For this part of the report we calculated the minimum direct gaps of 9 crystals of space group P2/m that contain oxygen using WC in FLEUR MaX-R8.1, and the results are collected in the table. The geometries were relaxed first, using PBEsol, and then kept fixed for these calculations. We did not need any calculation for the mean atomic mass, because it comes straight from the formula.

| crystal | minimum direct gap (eV) | mean atomic mass (u) |
|---|---|---|
| Hf3GeO8 | 2.47 | 61.34 |
| GeSn3O8 | 0.94 | 46.40 |
| LaScO3 | 3.05 | 46.37 |
| AlInCu2O4 | 1.15 | 41.61 |
| HfTi3O8 | 2.02 | 37.51 |
| AlGaCu2O4 | 1.45 | 35.97 |
| ScAlCu2O4 | 2.04 | 32.88 |
| Ti3GeO8 | 1.58 | 28.69 |
| Si3GeO8 | 3.68 | 23.74 |

Of all the crystals in the table, Si3GeO8 has the largest minimum direct gap (3.68 eV) and GeSn3O8 the smallest (0.94 eV). We looked for a link between the mean atomic mass and the minimum direct gap, but in this table there is no clear one.